Crystals of space group P-6m2 that contain phosphorus and their mean nearest-neighbour distance and formation energy

What follows is a table of 17 crystals of space group P-6m2 that contain phosphorus with their mean nearest-neighbour distance and formation energy. None of the values is measured. All were calculated at the PBE level using the unnamed plane-wave code.

```
crystal      mean nearest-neighbour distance (Å)  formation energy (eV/atom)
Al4AsPTe3                                 2.6254                      0.0963
Ni2PBr                                    2.4068                     −0.1877
Al4AsPSe3                                 2.5191                     −0.2720
Al4PS3N                                   2.3359                     −0.3629
Mn2PCl                                    2.5129                     −0.3674
Ca3TiP2C                                  2.6010                     −0.4256
Al4AsPS3                                  2.4307                     −0.4530
Al4P2S3                                   2.4061                     −0.4822
Hf2Pb2P3Cl3                               2.7220                     −0.5962
Zr2Pb2P3Cl3                               2.7026                     −0.6585
Sr3BiP                                    3.0723                     −0.7736
Ca3BiP                                    2.9033                     −0.7879
Ba3BiP                                    3.2182                     −0.7959
Nb4PC2S                                   2.3115                     −0.8546
HfTiSbP                                   2.6048                     −0.9486
HfGaP2F                                   2.3566                     −0.9985
Al4AsPO3                                  2.1638                     −1.0329
```

Knowing the mean nearest-neighbour distance of a crystal in this table tells us little about its formation energy. Consider the series Al4AsPO3 2.1638 Å, Al4AsPS3 2.4307 Å, Al4AsPSe3 2.5191 Å, Al4AsPTe3 2.6254 Å. Only one element changes, moving down its group, and each step brings a larger value of the mean nearest-neighbour distance. With mean nearest-neighbour distances of 2.3359 Å and 2.3115 Å, Al4PS3N and Nb4PC2S are nearly level, whereas their formation energies of −0.3629 eV/atom and −0.8546 eV/atom are not.